**Films with (010) faces: band gap, electron affinity and ionisation energy**

The values in the following table are band gap, electron affinity and ionisation energy for 13 films with (010) faces, all computed with HSE06 in VASP 6.6.1. These calculations start from structures relaxed earlier with PBEsol.

```
crystal	crystal structure	film	band gap (eV)	electron affinity (eV)	ionisation energy (eV)
CaMgSi(010)	Pnma	11.0 Å	0.54	3.05	3.6
GeSnTe2(010)	Cm	6.4 Å	0.59	4.10	4.7
Pb3TeSe2(010)	P2_1/m	6.6 Å	0.90	3.92	4.8
AlGa2Sb2As(010)	Imm2	8.5 Å	1.30	3.78	5.1
Mg2SnS3(010)	Immm	5.5 Å	2.76	2.47	5.2
PdSeS(010)	P2_1/c	8.5 Å	0.60	4.69	5.3
Si2Ge3Sn(010)	Cm	4.0 Å, H-capped	2.75	2.63	5.4
SiSnSeO3(010)	–	9 Å, Se at the surface	1.58	4.38	6.0
ZrTiS4(010)	P2_1/m	3.7 Å	2.34	4.60	6.9
AlInO3(010)	Cc	6.1 Å	3.60	3.95	7.5
V2O5(010)	Pmmn	17.3 Å	2.40	5.24	7.6
HfTiO4(010)	Pc	14.2 Å	4.33	4.27	8.6
SnSiO4(010)	P2_1/c	9.1 Å	3.76	5.33	9.1
```

Broadly, a higher ionisation energy comes with a larger band gap in this table, although the pattern is not strict. SiSnSeO3(010) and Mg2SnS3(010) go against this tendency. SiSnSeO3(010) has the higher ionisation energy (6.0 eV against 5.2 eV), yet its band gap is smaller (1.58 eV against 2.76 eV).